Densities of states near the Fermi level of crystals that contain tin

We calculated the densities of states near the Fermi level of 10 crystals that contain tin at the PBE level with VASP. The values are listed in the table below. The atomic positions and cell parameters used were those obtained from a previous PBEsol relaxation. We note that the mean atomic mass follows from the composition and was not computed.

\begin{tabular}{lrr}
\hline
crystal & mean atomic mass (u) & DOS within 0.2 eV of the Fermi level (states/eV per atom) \\
\hline
Ge3Sn4 (C2/m) & 99.0 & 0.47 \\
NiAuSn6Bi2 (C2) & 138.6 & 0.47 \\
LiCdSn (P6\_3/mmc) & 79.4 & 0.39 \\
MnHg2Sn2 (Fmmm) & 138.7 & 0.37 \\
AgPdSn (I4/mmm) & 111.0 & 0.33 \\
CuAuSn2 (P-3m1) & 124.5 & 0.32 \\
Cu6GeSn (Pmm2) & 71.6 & 0.26 \\
CuAg2Sn (P2\_1/m) & 99.5 & 0.25 \\
GeSn (P-3m1) & 95.7 & 0.23 \\
GeSn2Pb5 (Pmm2) & 168.3 & 0.21 \\
\hline
\end{tabular}

Ge3Sn4 (99.0 u) and CuAg2Sn (99.5 u) differ little in mean atomic mass. Their densities of states near the Fermi level, 0.47 states/eV per atom and 0.25 states/eV per atom, are however clearly distinct. The data do not reveal any clear connection between the mean atomic mass and the density of states near the Fermi level.